### Computed values of net spin moments per atom in crystals of space group P-6m2 that contain sulfur

The workflow computed net spin moments per atom for 9 crystals of space group P-6m2 that contain sulfur. It used PBE as the method and CP2K as the program. The results are collected in the following table. Structure relaxation was done in a separate step with PBE+D3(BJ). The column for mean atomic mass does not come from the calculations. It is derived from the formula of each crystal.

```
crystal    mean atomic mass (u)  net moment per atom (μB)
VReTe2S2                  92.75                      0.14
TaReS4                    82.57                      0.05
VMoTe2S2                  77.70                      0.08
VW3S8                     71.58                      0.06
V3ReSe4S4                 65.26                      0.19
NbVSe2S2                  60.99                      0.14
NbReMo2S8                 60.62                      0.04
VSeS                      53.99                      0.27
V2WMoS8                   53.18                      0.13
```

For VSeS, the net spin moment per atom is 0.27 μB. No other crystal in the table reaches this value. At the other end, NbReMo2S8 has the smallest net spin moment per atom, 0.04 μB. Knowing the mean atomic mass of a crystal in this table says little about its net spin moment per atom. Consider the 3 crystals that contain selenium. Their net spin moment per atom averages 0.20 μB. The remaining crystals average 0.08 μB.